We calculated band gaps for 8 crystals of space group Pmma that contain nitrogen with PBEsol, using Quantum ESPRESSO, and put the results in the table below. The mean atomic mass is fixed by the formula alone and isn't an output of the calculations.

\begin{tabular}{lrr}
\hline
crystal & band gap (eV) & mean atomic mass (u) \\
\hline
LaZrNO2 & 1.312 & 55.23 \\
LaHfNO2 & 1.268 & 72.68 \\
ScInN2 & 0.987 & 46.95 \\
LaTiNO2 & 0.739 & 46.56 \\
ZrHfN2 & 0.000 & 74.43 \\
TaNbN2 & 0.000 & 75.47 \\
ZrNbN2 & 0.000 & 53.04 \\
TiMoN2 & 0.000 & 42.96 \\
\hline
\end{tabular}

Look at LaTiNO2 0.739 eV, LaZrNO2 1.312 eV, LaHfNO2 1.268 eV. One element moves down the group, and band gap doesn't move in a single direction. Between mean atomic mass and band gap there's no clear relation in this table. Of the crystals listed, 3 contain lanthanum. Their band gap averages 1.106 eV, against 0.197 eV for the remaining ones.

One thing to remember about PBEsol: its band gaps are usually on the small side compared with measurements.